The table lists the minimum direct gaps of 13 crystals of space group P2_1/c, calculated with PBEsol in GPAW. The geometries used here come from relaxations with PBE. The mean atomic mass is not a calculated result. It follows from the formula.

| crystal | minimum direct gap (eV) | mean atomic mass (u) |
|---|---|---|
| CoP2 | 0.5 | 40.3 |
| SiPSe3 | 1.3 | 59.2 |
| SnPSe3 | 1.4 | 77.3 |
| GePSe3 | 1.4 | 68.1 |
| ZnGeN2 | 1.5 | 41.5 |
| TiSiO4 | 1.5 | 23.3 |
| PbPSe3 | 1.8 | 95.0 |
| SnPS3 | 1.8 | 49.2 |
| SnSiO4 | 1.8 | 35.1 |
| BaPSe3 | 2.1 | 81.0 |
| Na2ZnS2 | 2.2 | 35.1 |
| TiO2 | 2.4 | 26.6 |
| WPbO4 | 2.6 | 75.8 |

- Of all the entries, WPbO4 has the largest minimum direct gap, at 2.6 eV. The smallest is that of CoP2, at 0.5 eV.
- In this table the mean atomic mass and the minimum direct gap show no clear relation.
- Splitting the table, the 7 crystals that contain phosphorus average 1.5 eV in minimum direct gap, while the others average 2.0 eV.